**Calculated electron affinity, ionisation energy and band gap of films that contain germanium**

This table shows the electron affinity, ionisation energy and band gap of 16 films that contain germanium. None of the values is measured: all were calculated in GPAW 26.7.0 with PBE0@PBE. The crystal structures were relaxed beforehand with PBEsol, a different method from the one used for these values.

| crystal | crystal structure | film | electron affinity (eV) | ionisation energy (eV) | band gap (eV) |
|---|---|---|---|---|---|
| Ca4SiGe(101) | P4/mmm | 16.4 Å | 1.7 | 3.4 | 1.74 |
| Si2Ge3Sn(100) | I-4m2 | 4.1 Å, H-capped | 2.6 | 5.4 | 2.85 |
| MgGeN2(010) | Pna2_1 | 6.6 Å | 2.7 | 6.7 | 4.00 |
| MgGeO3(001) | C2/c | 5.1 Å | 2.8 | 8.1 | 5.35 |
| Si3Ge(11-20) | R3m | 7.8 Å, H-capped | 2.9 | 5.4 | 2.47 |
| SiGeN2O(100) | P2_1 | 14.4 Å | 3.0 | 8.2 | 5.18 |
| Si2Ge(001) | C2/m | 10.0 Å, H-capped | 3.0 | 5.6 | 2.58 |
| SiGe(010) | Ama2 | 11.1 Å, H-capped | 3.1 | 5.5 | 2.38 |
| Si2Ge2AsN3O2(100) | – | 10 Å, As at the surface | 3.2 | 6.2 | 3.06 |
| Ge3TeSeS(11-20) | P3m1 | 4.0 Å | 3.3 | 5.6 | 2.28 |
| GeTe(11-20) | R3m | 10.4 Å | 3.9 | 5.2 | 1.36 |
| SiGeO4(100) | Pmn2_1 | 5.6 Å | 4.3 | 9.8 | 5.53 |
| MgGeSe3(11-20) | R3c | 13.2 Å | 4.9 | 6.9 | 1.91 |
| GeSnO4(001) | P-42_1m | 18.3 Å | 5.1 | 7.6 | 2.53 |
| In2Ge2O7(110) | C2/m | 10.5 Å | 5.1 | 9.2 | 4.13 |
| GeO2(001) | P4_12_12 | 5.4 Å | 5.1 | 9.9 | 4.81 |

The band gap of SiGeO4(100), 5.53 eV, is the largest in the table, while that of GeTe(11-20), 1.36 eV, is the smallest. If we compare the ionisation energy with the band gap, we see a general tendency for a higher ionisation energy to come with a larger band gap.

MgGeSe3(11-20) and Si2Ge3Sn(100) are one example that goes against this tendency. MgGeSe3(11-20) has the higher ionisation energy (6.9 eV against 5.4 eV), but its band gap is smaller: 1.91 eV against 2.85 eV. A further exception is GeSnO4(001) compared with Si2Ge2AsN3O2(100): its ionisation energy is higher (7.6 eV against 6.2 eV), yet its band gap is smaller (2.53 eV against 3.06 eV). On average, the band gap is 4.37 eV for the 7 crystals that contain oxygen and 2.40 eV for the rest.